# Results for crystals that contain cobalt: density of states near the Fermi level, net spin moment per atom and degree of spin polarisation near the Fermi level

Calculations with RPBE in VASP yield the density of states near the Fermi level, net spin moment per atom and degree of spin polarisation near the Fermi level of the 10 crystals that contain cobalt in the table. Before these calculations, the structures were relaxed with PBE. Only the mean atomic mass is taken directly from the formula.

```
crystal,structure,DOS within 0.2 eV of the Fermi level (states/eV per atom),net moment per atom (μB),mean atomic mass (u),degree of spin polarisation (%)
Co3N,P6_322,1.2,0.7,47.7,55.33
AlCo6Mo,P4/mmm,1.2,0.5,59.6,46.42
SrCo2As2,I4/mmm,0.7,0.2,71.1,27.16
Zn2CoMo,P4/mmm,1.0,0.4,71.4,51.13
TaCo6Mo,P4/mmm,0.8,0.2,78.8,2.77
InCoCu,P3m1,0.9,0.4,79.1,55.61
Co6WMo,P4/mmm,0.7,0.2,79.2,19.68
CoPd,CsCl type,1.6,1.1,82.7,88.05
CoPd,R-3m,1.2,1.1,82.7,75.70
Co4PdPt,R-3m,1.1,1.4,89.5,66.33
```

Among the crystals, 3 contain palladium. Their mean net spin moment per atom is 1.2 μB, that of the others 0.4 μB. On the whole, the net spin moment per atom rises with the degree of spin polarisation near the Fermi level, though not in every case. The tendency does not hold for InCoCu and AlCo6Mo: the degree of spin polarisation near the Fermi level of InCoCu is higher (55.61 % against 46.42 %), but its net spin moment per atom, 0.4 μB, is smaller than that of AlCo6Mo, 0.5 μB.